# Calculated band gap and ionisation energy of films with (11-20) faces

This page collects calculated band gap and ionisation energy for 9 films with (11-20) faces. The calculations used r2SCAN as implemented in the unnamed plane-wave code.

\begin{tabular}{lrrrr}
\hline
crystal & crystal structure & film & band gap (eV) & ionisation energy (eV) \\
\hline
SnPbSe2(11-20) & R-3m & 13.0 Å & 0.9 & 4.58 \\
MgCdS2(11-20) & P3m1 & 8.1 Å & 3.0 & 6.59 \\
KCaCO3F(11-20) & P-6m2 & 5.2 Å & 4.7 & 5.94 \\
Al2Ga2InSb5(11-20) & R3m & 8.8 Å & 1.0 & 4.91 \\
CdHg2Te2Se(11-20) & P3m1 & 6.9 Å & 1.3 & 5.31 \\
Ca2BrCl3(11-20) & P-6m2 & 11.8 Å & 4.7 & 6.52 \\
LiAlO2(11-20) & R-3m & 11.2 Å & 4.3 & 6.07 \\
KNaY2F8(11-20) & – & 8 Å, Na at the surface & 7.3 & 8.27 \\
Ga2SbAs(11-20) & – & 8 Å, As at the surface & 1.0 & 4.94 \\
\hline
\end{tabular}

At the two ends of the ionisation energy range are KNaY2F8(11-20), with 8.27 eV, and SnPbSe2(11-20), with 4.58 eV. The band gap mostly follows the ionisation energy. A crystal whose ionisation energy is higher usually also has a larger band gap. MgCdS2(11-20) goes against this tendency. Its ionisation energy is higher than that of KCaCO3F(11-20) (6.59 eV against 5.94 eV), yet its band gap is smaller (3.0 eV against 4.7 eV).